The bulk modulus and volume per atom of crystals of space group Cm that contain arsenic

Below are the bulk modulus and volume per atom of 8 crystals of space group Cm that contain arsenic. None of these numbers comes from experiment. They were all calculated in GPAW 26.7.0 at the PBEsol level.

| crystal | bulk modulus (GPa) | volume per atom (Å³) |
|---|---|---|
| Al6AsP5 | 84 | 20.91 |
| Ga2In2SbAs3 | 58 | 26.81 |
| Al2GaAs3 | 72 | 22.99 |
| Al4AsP3 | 84 | 21.10 |
| Al6Sb3As2P | 62 | 25.47 |
| In6SbAs5 | 54 | 29.04 |
| In6AsP5 | 66 | 25.71 |
| GaAlAs2 | 72 | 22.99 |

In this set, In6SbAs5 has the largest volume per atom: 29.04 Å³. Al6AsP5 lies at the other end, with 20.91 Å³. Now compare bulk modulus and volume per atom. Crystals with a higher bulk modulus mostly have a smaller volume per atom. This is a tendency, not a strict rule. The trend does not hold for every pair. Compare In6AsP5 with Al6Sb3As2P. The bulk modulus of In6AsP5 is 66 GPa, that of Al6Sb3As2P is 62 GPa. But the volume per atom of In6AsP5 is larger, at 25.71 Å³ against 25.47 Å³.